Table of electron affinity and minimum direct gap for films with (110) faces

For 7 films with (110) faces, I calculated the electron affinity and minimum direct gap with PBE+rVV10L as implemented in VASP 6.6.1. The results are collected in the following table. Prior to these calculations, the crystal structures were relaxed with PBEsol.

```
crystal        crystal structure    film  electron affinity (eV)  minimum direct gap (eV)
CoSbO4(110)                 Imma   4.2 Å                     5.2                      0.5
InAlN2(110)                I-42d   6.6 Å                     4.3                      1.3
BeSe(110)            zinc blende   9.1 Å                     3.8                      2.9
Pb2SeS(110)               P4/mmm   9.0 Å                     3.7                      0.6
Pb3Te2Se(110)             I4/mmm   6.3 Å                     3.4                      1.0
ScN(110)               rock salt   9.5 Å                     3.0                      0.8
BaTe(110)              rock salt  12.3 Å                     2.7                      1.2
```

The electron affinity and the minimum direct gap do not appear to be related in any clear way here. Of the crystals in the table, BeSe(110) has the largest minimum direct gap (2.9 eV) and CoSbO4(110) the smallest (0.5 eV).